### Minimum direct gap and volume per atom across crystals of three elements

The rows hold 9 crystals of three elements. Their minimum direct gap and volume per atom are calculated values, obtained with r2SCAN in VASP 6.6.1. Mean atomic mass comes from the formula alone, not from the calculations.

```
crystal  structure  minimum direct gap (eV)  mean atomic mass (u)  volume per atom (Å³)
YAlO3         Pnma                      6.3                  32.8                  10.2
BaGe6N8       Imm2                      3.7                  45.7                  13.9
ScTaO4      P2_1/c                      3.1                  48.3                  11.9
NaSnP       P6_3mc                      1.6                  57.6                  25.6
ScBiO3    P6_3/mmc                      2.0                  60.4                  15.3
ZrHfS4        Pmmn                      1.2                  66.3                  20.6
LiBiS2        R-3m                      1.8                  70.0                  21.4
In4AsP3      P-4m2                      0.8                  78.4                  26.4
RbTlO2        R-3m                      1.4                  80.5                  16.9
```

At the top for minimum direct gap stands YAlO3, with 6.3 eV. At the bottom stands In4AsP3, with 0.8 eV. Crystals with a larger minimum direct gap tend to have a smaller volume per atom. NaSnP breaks the tendency. With 1.6 eV, its minimum direct gap is larger than the 1.2 eV of ZrHfS4. Its volume per atom of 25.6 Å³ is larger than the 20.6 Å³ of ZrHfS4.